Elastic constant C44 and shear modulus of crystals that contain tin: calculated values

The table below lists the elastic constant C44 and shear modulus of 15 crystals that contain tin, as they were calculated with SevenNet-l3i5 in SevenNet.

| crystal | C44 (GPa) | shear modulus (GPa) |
|---|---|---|
| Pt3Sn (Cu3Au type) | 44.3 | 42.5 |
| MgCdGeSnO6 (R3) | 44.1 | 60.0 |
| TiSn3S8 (R-3m) | 18.8 | 20.2 |
| ThNiSn (half-Heusler) | 21.8 | 34.5 |
| Si3Sn7 (R3m) | 13.4 | 16.4 |
| Si8Ge3Sn (P3m1) | 35.0 | 38.6 |
| Mn3GaCo3Sn (P4mm) | 124.9 | 74.3 |
| Mn3Co3Sn2 (P4mm) | 103.7 | 69.2 |
| RbLaSn2S6 (P4/mmm) | 16.4 | 22.7 |
| Mn3Fe3Sn2 (P-6m2) | 51.2 | 54.5 |
| Ba3HfSn2O9 (P4/mmm) | 89.9 | 93.2 |
| Nb3SnPb2O9 (P4/mmm) | 36.1 | 55.8 |
| ZrSnPb2O6 (P4/mmm) | 64.6 | 74.0 |
| CoCu5Sn6 (R-3) | 35.2 | 18.6 |
| SrHf2SnO6 (P4/mmm) | 58.3 | 79.9 |

In most cases, a crystal with a higher elastic constant C44 than another also had a higher shear modulus. An exception was found in Mn3Co3Sn2 and SrHf2SnO6. Although the elastic constant C44 was higher for Mn3Co3Sn2 (103.7 GPa) than for SrHf2SnO6 (58.3 GPa), the shear modulus of Mn3Co3Sn2 was lower: 69.2 GPa against 79.9 GPa.

The elastic constant C44 ranged from 13.4 GPa for Si3Sn7 to 124.9 GPa for Mn3GaCo3Sn. Crystals that contain manganese, of which there were 3, had a mean elastic constant C44 of 93.3 GPa, compared with 39.8 GPa for all others.